The maximum gap near the Fermi level and outward shift of the neighbours of point defects in crystals that contain sulfur

Below, 10 point defects in crystals that contain sulfur are compared by their maximum gap near the Fermi level and outward shift of the neighbours, each calculated with PBE as implemented in VASP 6.6.1.

| crystal | crystal structure | defect | max. gap near the Fermi level (eV) | mean outward shift of neighbours (Å) |
|---|---|---|---|---|
| ZnCd3Se2S2 | P3m1 | Cd-on-Se antisite (next to 1 Cd and 3 Zn), cell of 32 atoms | 0.885 | 0.17 |
| Zn3CdS4 | P-43m | Cd-on-Zn antisite, cell of 32 atoms | 1.647 | 0.16 |
| NaS2 | I-42d | Na vacancy (6-fold site), cell of 23 atoms | 1.814 | 0.10 |
| Al5CuS8 | F-43m | S-on-Al antisite (6-fold site), cell of 28 atoms | 0.620 | 0.10 |
| AlInS3 | R3c | Al vacancy, cell of 29 atoms | 1.373 | 0.09 |
| ZnCd2Se2S | Imm2 | Se-on-S antisite, cell of 30 atoms | 0.699 | 0.09 |
| Zn2SeS | R3m | Se-on-S antisite, cell of 28 atoms | 1.373 | 0.09 |
| WSeS | – | Se-on-S antisite, sheet, cell of 36 atoms | 1.701 | 0.01 |
| Zn5CdS6 | P3m1 | S vacancy (site 4 of 6), cell of 35 atoms | 1.458 | -0.08 |
| In2CdS4 | spinel | S vacancy, cell of 27 atoms | 0.612 | -0.23 |

Of all entries, the Na vacancy in NaS2 shows the largest maximum gap near the Fermi level, 1.814 eV, and the S vacancy in In2CdS4 the smallest, 0.612 eV. For these crystals, the maximum gap near the Fermi level and the outward shift of the neighbours appear to vary independently of each other.